We calculated the mean nearest-neighbour distance and surface energy of 9 films with (111) faces with PET-OMat-S, using UPET, and collected the results in the table below.

```
crystal,crystal structure,film,mean nearest-neighbour distance (Å),surface energy (J/m²)
Mn8N(111),Fm-3m,16.5 Å,2.04,2.59
Co(111),fcc,22.1 Å,2.47,2.06
Ni3Pt(111),Cu3Au type,10.6 Å,2.55,1.83
NbZn3(111),Cu3Au type,9.1 Å,2.68,1.70
NiCu2(111),fluorite,15.9 Å,2.34,1.18
Sc3Al(111),Cu3Au type,12.6 Å,3.05,1.17
NiAg3(111),Cu3Au type,6.9 Å,2.75,0.92
LiAl3(111),Cu3Au type,14.0 Å,2.81,0.73
Cs2SnI6(111),Fm-3m,13.9 Å,3.18,0.02
```

The mean nearest-neighbour distance is largest for Cs2SnI6(111) (3.18 Å) and smallest for Mn8N(111) (2.04 Å). The surface energy mostly goes down as the mean nearest-neighbour distance goes up. Ni3Pt(111) and NiCu2(111) go against this. Ni3Pt(111) has the larger mean nearest-neighbour distance (2.55 Å against 2.34 Å), yet its surface energy is higher (1.83 J/m² against 1.18 J/m²).